### Crystals that contain caesium: band gap and effective electron mass

The table gives band gap and effective electron mass for 12 crystals that contain caesium, calculated with PBE in GPAW. The mean atomic mass column follows directly from each formula.

```
crystal      structure  band gap (eV)  electron mass (mₑ)  mean atomic mass (u)
CsRbMg2F6        P-6m2          6.390               0.498                 38.10
CsCa4AsO3        P-6m2          1.448               0.363                 46.24
CsNaF2            R-3m          5.478               0.443                 48.47
Cs2TeCl6         Fm-3m          2.692               0.739                 67.35
CsRb3Br2F2      I4/mmm          4.152               0.440                 73.39
Cs2LiSbBr6        Amm2          0.582               0.147                 87.39
Cs4HBr2F          Cmmm          3.158               0.765                 88.93
CsRb2Sn3Br9      P-3m1          0.627               0.130                 91.94
Cs2InCuBr6      I4/mmm          0.647               1.041                 92.36
Cs2ZnPbBr6        I4/m          1.785               0.288                101.78
CsRbSnI4Br2         Cm          0.657               0.537                111.61
Cs2InAuI6       Pmn2_1          0.336               0.386                133.90
```

A larger band gap tends to go with a lower mean atomic mass, with some exceptions. An exception is Cs2ZnPbBr6. Its band gap, 1.785 eV, is larger than that of Cs2LiSbBr6, 0.582 eV, but its mean atomic mass, 101.78 u, is higher than the 87.39 u of Cs2LiSbBr6.